Bulk modulus, shear modulus and Poisson's ratio in a set of crystals of four elements

This brief collects calculated values of bulk modulus, shear modulus and Poisson's ratio for 12 crystals of four elements. All calculations were done with MACE-MPA-0+D3(BJ) in MACE.

| crystal | bulk modulus (GPa) | shear modulus (GPa) | Poisson's ratio |
|---|---|---|---|
| AlGaIn2Te4 (P3m1) | 22.8 | 12 | 0.2751 |
| As4Te4SeS (P2/m) | 24.8 | 8 | 0.3510 |
| Na2Sb2Te3Se (Pm) | 34.1 | 18 | 0.2746 |
| Hg4TeSO8 (P2) | 37.3 | 11 | 0.3622 |
| MgCd3Se2S2 (Cmm2) | 50.4 | 13 | 0.3847 |
| In6SbAs4P (Cm) | 57.3 | 22 | 0.3317 |
| ZnCd4HgS6 (Pm) | 59.2 | 15 | 0.3828 |
| MgZnH4O4 (P2/m) | 72.0 | 28 | 0.3261 |
| MgSiP2O8 (Amm2) | 89.1 | 73 | 0.1792 |
| Hf2TiVO8 (Cm) | 135.7 | 42 | 0.3610 |
| LaAl2GaO6 (R3) | 189.7 | 86 | 0.3022 |
| MgZnAl4O8 (F-43m) | 203.9 | 101 | 0.2867 |

Crystals with a higher shear modulus tend to have a higher bulk modulus as well. Compare Na2Sb2Te3Se with MgCd3Se2S2: the shear modulus is 18 GPa for Na2Sb2Te3Se and 13 GPa for MgCd3Se2S2, so Na2Sb2Te3Se has the higher shear modulus. Its bulk modulus, however, is lower, 34.1 GPa against 50.4 GPa. The highest bulk modulus in the table belongs to MgZnAl4O8, at 203.9 GPa, and the lowest to AlGaIn2Te4, at 22.8 GPa. On average, the bulk modulus is 121.3 GPa for the 6 crystals that contain oxygen, and 41.4 GPa for the rest.